For each of 7 crystals of space group I-42d, we calculated the lattice parameter a, minimum direct gap and formation energy with MS1, using VASP.

| crystal | a (Å) | minimum direct gap (eV) | formation energy (eV/atom) |
|---|---|---|---|
| MgGeN2 | 4.66 | 3.07 | -0.63 |
| TiCdN2 | 4.93 | 2.85 | -0.67 |
| CdSiP2 | 5.69 | 1.81 | -0.22 |
| MgGeP2 | 5.75 | 1.99 | -0.39 |
| CdSiAs2 | 5.91 | 1.09 | -0.12 |
| MgGeAs2 | 5.98 | 1.16 | -0.33 |
| AlAuTe2 | 6.20 | 0.52 | -0.36 |

The minimum direct gap ranges from 0.52 eV for AlAuTe2 to 3.07 eV for MgGeN2. In this set, a larger lattice parameter a generally comes with a smaller minimum direct gap, although the relation is not strict. The trend has exceptions. MgGeP2 has a larger lattice parameter a than CdSiP2 (5.75 Å against 5.69 Å), yet its minimum direct gap, 1.99 eV, is larger than that of CdSiP2, 1.81 eV. Replacing one element by the member below it in the same group lowers the minimum direct gap at every step: MgGeN2 3.07 eV, MgGeP2 1.99 eV, MgGeAs2 1.16 eV.